## Density of states near the Fermi level and substitution energy of point defects in crystals that contain aluminium

For 13 point defects in crystals that contain aluminium, the density of states near the Fermi level and substitution energy were calculated with LDA. The program used was GPAW. The table below shows the results.

```
crystal     crystal structure                                                               defect  DOS within 0.4 eV of the Fermi level (states/eV per atom)  substitution energy (eV)
Al4CuPt                  I422                                           Sn-doped, cell of 24 atoms                                                       0.35                      0.50
Al4Ni2AgRu             P4/mmm                                           Cu-doped, cell of 32 atoms                                                       0.43                     -0.64
AlCu6Ir                  R-3m                                           Cd-doped, cell of 32 atoms                                                       0.48                      0.99
Al6CuAg                P4/mmm                                           Fe-doped, cell of 32 atoms                                                       0.41                     -0.33
Al5Cu2                    P-1                                           Sn-doped, cell of 35 atoms                                                       0.33                      1.02
Al3Rh2Ir                 Cmmm                                           Ge-doped, cell of 24 atoms                                                       0.36                      1.81
AlCu                     R-3m                                           Ag-doped, cell of 32 atoms                                                       0.31                      0.22
LiAlPI                    R3m                                           Hg-doped, cell of 28 atoms                                                       0.22                      0.38
NbAl3                  I4/mmm                                           Hf-doped, cell of 36 atoms                                                       0.19                      0.22
Al3InC3                 P-6m2                                           Tl-doped, cell of 28 atoms                                                       0.25                      0.43
SrAlAg2Sb                I4mm                                           Na-doped, cell of 25 atoms                                                       0.30                      1.87
BaAl4                  I4/mmm  Ga-doped, +1.5% biaxial strain in the (001) plane, cell of 25 atoms                                                       0.29                     -0.36
Al10CoMo                  R-3                                           Ga-doped, cell of 48 atoms                                                       0.47                      1.69
```

In this table, the density of states near the Fermi level and the substitution energy show no clear relation. Among these crystals, the density of states near the Fermi level ranges from 0.19 states/eV per atom for Hf-doped NbAl3 to 0.48 states/eV per atom for Cd-doped AlCu6Ir.